## Mean nearest-neighbour distance and formation energy of crystals that contain silver

The mean nearest-neighbour distance and formation energy given here for 12 crystals that contain silver came from PBE calculations run in the unnamed plane-wave code. Unlike the other columns, the mean atomic mass came directly from the formula of each crystal.

| crystal | structure | mean atomic mass (u) | mean nearest-neighbour distance (Å) | formation energy (eV/atom) |
|---|---|---|---|---|
| ZnAgPt2 | P4/mmm | 141 | 2.711 | -0.283 |
| KLuAg8Sb4 | C2/m | 112 | 2.896 | -0.157 |
| Ag3Pd | I4/mmm | 108 | 2.881 | -0.053 |
| GaAgSe2 | I-42d | 84 | 2.512 | -0.454 |
| Zn3Ag3Ge2 | Pmm2 | 83 | 2.810 | 0.100 |
| CaCoAgAs2 | I-4m2 | 71 | 2.676 | -0.318 |
| CuAg3Cl4 | R-3m | 66 | 2.719 | -0.390 |
| LaAl3Ag | I4mm | 66 | 2.715 | -0.446 |
| AgAuAs2O6 | C2/c | 55 | 1.780 | -0.755 |
| ScAlAg2O4 | P-3m1 | 44 | 2.055 | -2.052 |
| Na12CuAgHg2O8 | Amm2 | 41 | 2.201 | -0.997 |
| Li4AgAuF10 | Amm2 | 33 | 1.889 | -1.974 |

A higher formation energy tended to go with a larger mean nearest-neighbour distance in this table. An example that did not follow was ZnAgPt2 against CuAg3Cl4. The formation energy was -0.283 eV/atom for ZnAgPt2 and -0.390 eV/atom for CuAg3Cl4, yet the mean nearest-neighbour distance of ZnAgPt2 (2.711 Å) was smaller than that of CuAg3Cl4 (2.719 Å). Likewise, Zn3Ag3Ge2 had a higher formation energy than KLuAg8Sb4, 0.100 eV/atom compared with -0.157 eV/atom. Its mean nearest-neighbour distance, at 2.810 Å, was nevertheless smaller than the 2.896 Å recorded for KLuAg8Sb4. Of all entries, KLuAg8Sb4 had the largest mean nearest-neighbour distance, at 2.896 Å, and AgAuAs2O6 the smallest, at 1.780 Å.